### Crystals of three elements, with calculated band gaps

The following 9 crystals of three elements were calculated with PBEsol+D3 in SIESTA 5.4.2, and the table reports their band gaps. Structural relaxation was carried out beforehand with r2SCAN, and the resulting structures were used without further change. Unlike the other columns, the mean atomic mass is obtained from the formula rather than from the calculations.

```json
[
  {"crystal": "SrGeO3 (P6_3mc)", "mean atomic mass (u)": 41.65, "band gap (eV)": 3.280},
  {"crystal": "KSbO3 (R-3)", "mean atomic mass (u)": 41.77, "band gap (eV)": 2.897},
  {"crystal": "Al2InN3 (Cmc2_1)", "mean atomic mass (u)": 35.13, "band gap (eV)": 1.597},
  {"crystal": "AlAgTe2 (I-42d)", "mean atomic mass (u)": 97.51, "band gap (eV)": 1.218},
  {"crystal": "Al2In3N5 (I-4m2)", "mean atomic mass (u)": 46.85, "band gap (eV)": 0.610},
  {"crystal": "AlIn3N4 (Pc)", "mean atomic mass (u)": 53.43, "band gap (eV)": 0.520},
  {"crystal": "Al2In3As5 (I-4m2)", "mean atomic mass (u)": 77.30, "band gap (eV)": 0.405},
  {"crystal": "GaInAs2 (R3m)", "mean atomic mass (u)": 83.60, "band gap (eV)": 0.000},
  {"crystal": "CdSnO2 (Pmn2_1)", "mean atomic mass (u)": 65.78, "band gap (eV)": 0.000}
]
```

Averaged over the 3 crystals that contain oxygen, the band gap is 2.059 eV. The remaining crystals average 0.725 eV. In general, the band gap falls as the mean atomic mass rises, though not in every case. AlAgTe2 and CdSnO2 run counter to this tendency. AlAgTe2 has the higher mean atomic mass of the two, 97.51 u against 65.78 u, but a larger band gap, 1.218 eV against 0.000 eV.